Calculations with PBEsol, run in VASP 6.6.1, provide the minimum optical phonon frequency, birefringence and density of the 10 crystals that contain strontium below.

| crystal | min. optical phonon at Γ (cm⁻¹) | birefringence, extraordinary less ordinary index | density (g/cm³) |
|---|---|---|---|
| SrClF (P4/nmm) | 105 | -0.02 | 4.074 |
| Sr2MgS3 (P-3m1) | 91 | 0.01 | 3.504 |
| Sr3AsCl3 (Pm-3m) | 60 | 0.00 | 3.373 |
| SrCd3F8 (Pm-3m) | 51 | 0.00 | 5.789 |
| Sr2MgMoO6 (I4/m) | 28 | 0.01 | 5.332 |
| SrHfO3 (R3m) | 10 | 0.00 | 7.586 |
| SrCaTi2O6 (I-42m) | -82 | 0.01 | 4.634 |
| BaSrZr2O6 (R3m) | -142 | 0.00 | 5.802 |
| SrHf2SnO6 (P4/mmm) | -144 | -0.07 | 7.972 |
| Sr2ZrPbO6 (Fm-3m) | -188 | 0.00 | 6.496 |

Of all entries, SrClF has the highest minimum optical phonon frequency (105 cm⁻¹) and Sr2ZrPbO6 the lowest minimum optical phonon frequency (-188 cm⁻¹). As a rule, the minimum optical phonon frequency is lower where the density is higher, with some exceptions. SrClF runs against this trend. Its density is higher than that of Sr3AsCl3 (4.074 g/cm³ against 3.373 g/cm³), yet its minimum optical phonon frequency is higher (105 cm⁻¹ against 60 cm⁻¹). When a phonon frequency in the table carries a minus sign, it represents an imaginary mode, which indicates that this form of the structure is not stable. These calculations say nothing about whether every crystal listed here can be made, and some are known only on paper.